Using SevenNet at the SevenNet-l3i5 level, we calculated the defect formation energy, maximum shift of a host atom and outward shift of the neighbours of 7 oxygen vacancies in crystals that contain oxygen. The results are tabulated below.

```
crystal     crystal structure                                               defect  defect formation energy (eV)  max. shift of a host atom (Å)  mean outward shift of neighbours (Å)
MgO                 rock salt                          O vacancy, cell of 31 atoms                         6.949                          0.023                                 0.023
Ba3MgNb2O9              P-3m1           O vacancy (next to 2 Nb), cell of 29 atoms                         5.353                          0.097                                 0.060
BaY2O4                 spinel                          O vacancy, cell of 27 atoms                         6.729                          0.154                                 0.015
CeO2                 fluorite                          O vacancy, cell of 23 atoms                        −1.978                          0.198                                 0.084
Mg2Zn3CdO6               P3m1            O vacancy (site 2 of 6), cell of 47 atoms                         3.863                          0.215                                −0.005
Mg3Zn2O5                 C2/m  O vacancy (next to 3 Mg and 3 Zn), cell of 29 atoms                         5.018                          0.252                                −0.053
Ga4GeO8                  C2/m           O vacancy (next to 4 Ga), cell of 25 atoms                         4.622                          0.507                                −0.058
```

The largest outward shift of the neighbours in the table belongs to the O vacancy in CeO2, at 0.084 Å, and the smallest to the O vacancy in Ga4GeO8, at −0.058 Å. Sorting the table by maximum shift of a host atom shows the outward shift of the neighbours generally decreasing, with some exceptions. The O vacancy in CeO2 and the O vacancy in MgO go against this tendency. The O vacancy in CeO2 has the larger maximum shift of a host atom (0.198 Å against 0.023 Å), yet its outward shift of the neighbours is larger (0.084 Å against 0.023 Å). Defect energies are given for neutral defects, with atoms exchanged with the pure elements.